For 9 films that contain magnesium, the mean nearest-neighbour distance, band gap, work function and surface energy were calculated with PBEsol in Quantum ESPRESSO. The values are given below.

```
crystal         crystal structure    film  mean nearest-neighbour distance (Å)  band gap (eV)  work function (eV)  surface energy (J/m²)
Mg2MnB6(001)                 C2/m   6.1 Å                                 1.87          0.000                3.89                  2.012
MgAlB4(100)                  Immm   6.1 Å                                 1.90          0.000                4.65                  2.716
MgZn2CdO4(010)               Amm2  11.8 Å                                 1.94          0.000                5.49                  2.403
MgReN2(11-20)            P6_3/mmc   7.2 Å                                 2.04          0.000                4.25                  1.337
MgFe2O3(001)               I4/mmm  12.9 Å                                 2.08          0.000                3.29                  1.030
MgHgS2(110)                P4/mmm   8.0 Å                                 2.62          0.000                4.84                  0.355
YMgRu(010)                   Cmcm   4.5 Å                                 2.73          0.000                3.46                  1.443
MgPb(100)                    Pmma  10.7 Å                                 3.14          0.000                3.79                  0.453
La3Mg(111)             Cu3Au type  14.5 Å                                 3.46          0.000                3.17                  0.847
```

The mean nearest-neighbour distance and the surface energy tend to move in opposite directions. YMgRu(010) and MgFe2O3(001) run against this. YMgRu(010) has the larger mean nearest-neighbour distance (2.73 Å against 2.08 Å), but its surface energy, 1.443 J/m², is higher than the 1.030 J/m² of MgFe2O3(001). A further exception is found for La3Mg(111) and MgHgS2(110): La3Mg(111) has the larger mean nearest-neighbour distance (3.46 Å against 2.62 Å), yet its surface energy is higher than that of MgHgS2(110) (0.847 J/m² against 0.355 J/m²). MgAlB4(100) has the highest surface energy (2.716 J/m²) and MgHgS2(110) the lowest surface energy (0.355 J/m²).